Calculations with LDA in VASP 6.6.1 supply the formation energy, mean nearest-neighbour distance and density of 15 crystals that contain aluminium, and these values make up the table below.

| crystal | structure | formation energy (eV/atom) | mean nearest-neighbour distance (Å) | density (g/cm³) |
|---|---|---|---|---|
| Al4AsP3 | R3m | -0.5653 | 2.3655 | 2.76 |
| Al2SbP3 | P3m1 | -0.1744 | 2.3927 | 3.25 |
| Al5Cu | P2/m | -0.0270 | 2.6757 | 3.68 |
| Al5In2 | C2/m | 0.0790 | 2.7841 | 4.56 |
| YScAl2N4 | P4mm | -1.6966 | 1.9841 | 4.74 |
| Al3Ga5As5N3 | P3m1 | -0.3269 | 2.1486 | 5.00 |
| Al3RhN | Pm-3m | -0.6334 | 2.1089 | 5.56 |
| Al8Co3Ni4Rh | P4/mmm | -0.7357 | 2.4506 | 6.61 |
| AlIn3O6 | R32 | -2.2753 | 1.9962 | 6.84 |
| La2AlGaAg4 | R-3m | -0.2756 | 2.9341 | 8.11 |
| Zn2AlCu5 | I4/mmm | -0.1513 | 2.5243 | 8.39 |
| NbAlPb2O6 | Amm2 | -2.5292 | 2.0328 | 8.81 |
| TaAlN | P4/nmm | -0.8318 | 2.2813 | 9.64 |
| Al3Cu3Ir2 | P-6m2 | -0.3321 | 2.4245 | 9.69 |
| TaMnAlRu | F-43m | -0.4534 | 2.5963 | 11.21 |

Among these crystals, Al5In2 has the highest formation energy and NbAlPb2O6 the lowest. On the whole, crystals with a higher formation energy also have a larger mean nearest-neighbour distance. One exception is Al3Ga5As5N3. Its formation energy of -0.3269 eV/atom exceeds the -0.7357 eV/atom of Al8Co3Ni4Rh, while its mean nearest-neighbour distance, at 2.1486 Å, is smaller than that of Al8Co3Ni4Rh, at 2.4506 Å. The mean formation energy is -0.1701 eV/atom among the 3 crystals that contain copper and -0.8682 eV/atom among the rest.